**Electron affinity, ionisation energy and band gap for a set of films that contain zinc**

The following table collects calculated values of the electron affinity, ionisation energy and band gap for 7 films that contain zinc. Each value was obtained with LDA, as implemented in CP2K.

| crystal | crystal structure | film | electron affinity (eV) | ionisation energy (eV) | band gap (eV) |
|---|---|---|---|---|---|
| ZnO(110) | zinc blende | 9.7 Å | 5.130 | 6.29 | 1.2 |
| MgZn2CdO4(11-20) | P3m1 | 8.2 Å | 4.817 | 6.09 | 1.3 |
| ZnCdO2(11-20) | – | 8 Å, Cd at the surface | 5.359 | 6.08 | 0.7 |
| ZnS(10-10) | wurtzite | 6.6 Å | 3.591 | 5.96 | 2.4 |
| ZnHgSe2(11-20) | R3m | 4.1 Å | 3.905 | 5.64 | 1.7 |
| ZnSe(10-10) | wurtzite | 13.8 Å | 4.062 | 5.64 | 1.6 |
| Zn5TeS4(100) | I-4m2 | 5.8 Å | 3.872 | 5.07 | 1.2 |

The table shows a tendency for the electron affinity to grow as the ionisation energy grows. The tendency does not hold for ZnS(10-10) and ZnHgSe2(11-20): ZnS(10-10) has the higher ionisation energy, 5.96 eV against 5.64 eV, but a smaller electron affinity, 3.591 eV against 3.905 eV. The ionisation energy ranges from 5.07 eV for Zn5TeS4(100) to 6.29 eV for ZnO(110).